We calculated the band gap and lattice parameter a of 9 crystals with the fluorite structure with r2SCAN+D3(BJ) in VASP and list the results below.

```
crystal  band gap (eV)   a (Å)
CuN2              0.00  3.3492
MoO2              1.30  4.9187
LuH2              0.00  4.9856
CaH2              0.53  5.3823
SrH2              1.18  5.8293
BeCl2             2.52  5.9524
ZrSe2             0.00  6.5512
HgCl2             0.35  6.5851
AuSb2             0.00  6.7929
```

Across the table, the band gap varies without evident dependence on the lattice parameter a. The lattice parameter a ranges from 3.3492 Å for CuN2 to 6.7929 Å for AuSb2.